For 7 films with (11-20) faces, the following table gives the band gap, electron affinity and ionisation energy as calculated with revPBE in Quantum ESPRESSO. The structures used here come from an earlier relaxation with PBE.

| crystal | crystal structure | film | band gap (eV) | electron affinity (eV) | ionisation energy (eV) |
|---|---|---|---|---|---|
| CsGeBr3(11-20) | R3m | 16.0 Å | 2.11 | 3.376 | 5.48 |
| Al2PN(11-20) | P3m1 | 8.7 Å | 1.20 | 3.801 | 5.00 |
| AlBN2(11-20) | R3m | 8.6 Å | 2.52 | 2.400 | 4.92 |
| AlBSbAs(11-20) | R3m | 7.8 Å | 0.67 | 4.222 | 4.89 |
| NaBiS2(11-20) | R-3m | 6.1 Å | 0.62 | 3.831 | 4.45 |
| BiSb(11-20) | R3m | 11.2 Å | 0.17 | 4.158 | 4.33 |
| Y2O3(11-20) | P-3m1 | 11.0 Å | 2.73 | 1.435 | 4.16 |

No crystal here goes above the band gap of Y2O3(11-20), which is 2.73 eV, or below that of BiSb(11-20), which is 0.17 eV. If you sort the crystals by electron affinity, the band gap generally falls as you go, if not at every single step. AlBSbAs(11-20) goes against this: its electron affinity is larger than that of NaBiS2(11-20) (4.222 eV against 3.831 eV), yet its band gap is larger (0.67 eV against 0.62 eV).